# Data on argon interstitials: defect formation energy, maximum shift of a host atom and maximum gap near the Fermi level

The table below lists the defect formation energy, maximum shift of a host atom and maximum gap near the Fermi level of 8 argon interstitials, all calculated with r2SCAN in VASP 6.6.1.

\begin{tabular}{lrrrrr}
\hline
crystal & crystal structure & defect & defect formation energy (eV) & max. shift of a host atom (Å) & max. gap near the Fermi level (eV) \\
\hline
GaSb & zinc blende & Ar interstitial, cell of 33 atoms & 3.308 & 0.16 & 0.38 \\
Cd3TeSeS & P3m1 & Ar interstitial, cell of 25 atoms & 2.304 & 0.19 & 0.40 \\
AlIn2P3 & P3m1 & Ar interstitial, cell of 25 atoms & 4.727 & 1.52 & 0.43 \\
WO3 & ReO3 type & Ar interstitial, cell of 33 atoms & 1.892 & 0.05 & 0.91 \\
Al2Ga3InN6 & P3m1 & Ar interstitial, cell of 37 atoms & 7.241 & 1.25 & 1.47 \\
Sc3AlN4 & P-43m & Ar interstitial, cell of 33 atoms & 5.741 & 1.92 & 1.74 \\
SrGa2Se4 & Cccm & Ar interstitial, cell of 29 atoms & 0.639 & 0.09 & 2.27 \\
La3AgSiS7 & P6\_3 & Ar interstitial, cell of 25 atoms & 3.023 & 0.90 & 2.34 \\
\hline
\end{tabular}

In general, a higher defect formation energy goes along with a larger maximum shift of a host atom in this set. The tendency does not hold for every pair. The Ar interstitial in GaSb has the higher defect formation energy (3.308 eV against 2.304 eV for the Ar interstitial in Cd3TeSeS), yet its maximum shift of a host atom of 0.16 Å is smaller than that of the Ar interstitial in Cd3TeSeS, at 0.19 Å. Among the entries, the Ar interstitial in Al2Ga3InN6 has the highest defect formation energy at 7.241 eV, while the Ar interstitial in SrGa2Se4 has the lowest, at 0.639 eV. For the 3 crystals that contain aluminium, the mean defect formation energy comes to 5.903 eV, and for the others to 2.233 eV.

The energies listed are for neutral defects, where atoms are exchanged with the pure elements.